Table of maximum gap near the Fermi level and change in volume per atom for point defects in crystals that contain tellurium

For 8 point defects in crystals that contain tellurium, the maximum gap near the Fermi level and change in volume per atom were calculated with rev-vdW-DF2 using Quantum ESPRESSO 7.5. The results are given in the table.

```
crystal	crystal structure	defect	max. gap near the Fermi level (eV)	change in volume (%)
GeSb2Te2Se2	R3m	Cl-doped, cell of 28 atoms	0.31	0.6
WTeSe	Pnnm	Bi-doped, cell of 24 atoms	0.56	0.3
WMoTe2Se2	P-6m2	12.5% Sb	0.50	0.0
WTe2	P6_3/mmc	Bi-doped, cell of 24 atoms	0.58	-0.2
ScGe2SbTe5	P3m1	Hg-doped, cell of 36 atoms	0.41	-0.5
Sc2Ge2Te5	P-3m1	5% Sb	0.54	-0.6
Ge2Sb2Te5	P-3m1	20% Cl	0.59	-1.1
MoTeSe	P-6m2	12.5% As	0.35	-1.4
```

Sorting the crystals by maximum gap near the Fermi level does not produce any clear ordering in change in volume per atom. The 3 crystals that contain tungsten have a mean maximum gap near the Fermi level of 0.55 eV, compared with 0.44 eV for the others.